Each row holds one of 14 sheets that contain selenium. The columns give ionisation energy and minimum direct gap. The values come from calculations with PBEsol+D3(BJ) in GPAW. The crystal structures had been relaxed beforehand with r2SCAN+D3(BJ).

```
crystal             form  ionisation energy (eV)  minimum direct gap (eV)
AlSe            4 layers                    4.88                      2.0
GeAsSe          2 layers                    5.39                      1.8
GaIn5Se4S2  single layer                    6.00                      1.6
GaSe            3 layers                    5.33                      1.3
Ga3InSe4        2 layers                    5.39                      1.3
In2SeS          2 layers                    5.86                      1.2
InSe            2 layers                    5.65                      1.1
Sn3Se2S4    single layer                    6.20                      1.0
SnSe2           2 layers                    6.00                      1.0
BiSb3Se6    single layer                    5.38                      1.0
Sn2Se3S         2 layers                    6.00                      0.8
Sb2Te2Se    single layer                    5.11                      0.8
As2Se3          2 layers                    4.91                      0.8
Bi2Se3          2 layers                    5.52                      0.6
```

In this table the ionisation energy and the minimum direct gap show no clear relation. At 2.0 eV, AlSe has the largest minimum direct gap in the table. At the other end stands Bi2Se3, with 0.6 eV. For GeAsSe the ionisation energy is 5.39 eV, close to the 5.38 eV of BiSb3Se6. The minimum direct gap of GeAsSe, 1.8 eV, differs clearly from the 1.0 eV of BiSb3Se6.